Below, 9 point defects in crystals that contain cadmium are listed together with their maximum shift of a host atom and defect formation energy. All values were computed in UPET with PET-OMat-S.

| crystal | crystal structure | defect | max. shift of a host atom (Å) | defect formation energy (eV) |
|---|---|---|---|---|
| CdHgSeS | R3m | Hg-on-Se antisite, −3% biaxial strain in the (0001) plane, cell of 28 atoms | 0.792 | 1.975 |
| MgCdTe2 | R3m | Cd-on-Te antisite (next to 3 Cd and 1 Mg), −2% biaxial strain in the (0001) plane, cell of 28 atoms | 0.661 | 2.779 |
| CdS | rock salt | Cd interstitial, cell of 33 atoms | 0.498 | 2.978 |
| Cd6SeS5 | Cm | S interstitial, cell of 25 atoms | 1.189 | 1.445 |
| CdTe | wurtzite | Te vacancy, cell of 35 atoms | 0.817 | 1.734 |
| CdO | rock salt | Cd vacancy, cell of 31 atoms | 0.166 | 3.502 |
| Li2CdAu | Heusler | Au-on-Li antisite, cell of 32 atoms | 0.115 | 0.225 |
| ZnCdSiO4 | I2_12_12_1 | Si-on-Cd antisite, cell of 28 atoms | 0.578 | 1.032 |
| Zn2Cd3HgSe6 | P3m1 | Cd vacancy (site 3 of 3), cell of 35 atoms | 0.182 | 2.887 |

With 3.502 eV, the Cd vacancy in CdO has the highest defect formation energy of all entries, whereas the defect formation energy of the Au-on-Li antisite in Li2CdAu, 0.225 eV, is the lowest. Within this set, the defect formation energy gives no useful indication of the maximum shift of a host atom.